**Exercise: transverse speed of sound, longitudinal speed of sound and minimum optical phonon frequency across crystals that contain yttrium**

Using UPET 0.3.1 with PET-OMAD-S, transverse speed of sound, longitudinal speed of sound and minimum optical phonon frequency were computed for 14 crystals that contain yttrium, and these values make up the table below.

| crystal | structure | transverse speed of sound (km/s) | longitudinal speed of sound (km/s) | min. optical phonon at Γ (cm⁻¹) |
|---|---|---|---|---|
| CsYS2 | R-3m | 2.492 | 4.324 | 62.50 |
| Y3SnC | Pm-3m | 3.359 | 5.438 | 109.86 |
| Y3GaN4 | P-4m2 | 2.428 | 5.616 | 90.58 |
| Y3Sc2InSb6 | P3m1 | 2.087 | 3.992 | 38.18 |
| Y2Sc3AlN6 | Cm | 4.976 | 8.347 | 76.75 |
| YScInN3 | P-3m1 | 4.149 | 7.087 | 73.01 |
| Y2Sc2AlN5 | R3m | 4.906 | 8.295 | 101.88 |
| YNi2 | cubic Laves | 2.601 | 4.972 | 126.79 |
| Y4Sb2AsP | P2/m | 2.726 | 4.763 | 73.05 |
| YAlN2 | R-3m | 4.210 | 7.827 | 160.42 |
| Y2AlInN4 | P2/m | 3.663 | 6.811 | -47.68 |
| YInAg2 | Heusler | 1.734 | 3.688 | 90.70 |
| YTaB4 | Pmmm | 4.689 | 7.406 | 181.94 |
| Y3Mg2In | P-3m1 | 2.115 | 4.011 | 69.68 |

Next, set longitudinal speed of sound against transverse speed of sound. On the whole, the crystals with a higher longitudinal speed of sound are those with a higher transverse speed of sound. Y3GaN4 runs against this trend. Its longitudinal speed of sound is higher than that of Y4Sb2AsP (5.616 km/s against 4.763 km/s), yet its transverse speed of sound is lower (2.428 km/s against 2.726 km/s). Splitting the table helps. For the 4 crystals that contain aluminium, the mean longitudinal speed of sound is 7.820 km/s, and for the remaining ones it is 5.130 km/s. As usual, imaginary phonon frequencies appear in the table with a negative sign. Where one occurs, the structure is not stable in this form.